### Crystals of two elements: elastic constant C44 and elastic constant C12

The elastic constant C44 and elastic constant C12 shown below were not measured but calculated, with MACE-MPA-0 in MACE, for 19 crystals of two elements.

| crystal | structure | C44 (GPa) | C12 (GPa) |
|---|---|---|---|
| W6Mo | R-3 | 156.02 | 256.19 |
| MoB2 | I4_1/amd | 150.03 | 256.97 |
| NbCo3 | Cu3Au type | 136.31 | 185.28 |
| Nb5C6 | P6_3/mcm | 115.70 | 185.13 |
| NbAl | P4/mmm | 102.76 | 110.28 |
| TiMo2 | cubic Laves | 88.28 | 171.63 |
| NdB6 | Pm-3m | 62.89 | 97.89 |
| PrB6 | Pm-3m | 60.83 | 95.76 |
| MgO | wurtzite | 55.73 | 101.46 |
| Ni5Sn | R32 | 52.65 | 150.26 |
| GaP | zinc blende | 50.65 | 60.00 |
| CoCu | P-3m1 | 49.01 | 136.00 |
| V7Cu | I4/mmm | 42.66 | 126.09 |
| SiGe9 | R3m | 38.16 | 46.31 |
| PdSb | NiAs type | 35.22 | 98.95 |
| Mo3Sb2 | R-3m | 29.36 | 70.65 |
| GeSe2 | I-42d | 17.08 | 2.70 |
| AuSn | NiAs type | 16.49 | 71.05 |
| SnS2 | I-42d | 13.93 | -0.90 |

As a rule of thumb for this table, a higher elastic constant C44 mostly comes with a higher elastic constant C12, even if not every pair of crystals follows it. We should not expect the rule to hold for every pair. For NdB6 and CoCu, the elastic constant C44 values are 62.89 GPa and 49.01 GPa, so NdB6 has the higher one, but the elastic constant C12 values are 97.89 GPa and 136.00 GPa, and the elastic constant C12 of NdB6 is lower. The mean elastic constant C12 is 188.86 GPa for the 4 crystals that contain molybdenum and 97.75 GPa for the crystals that remain. Of all the crystals listed, MoB2 has the highest elastic constant C12 (256.97 GPa) and SnS2 the lowest (-0.90 GPa).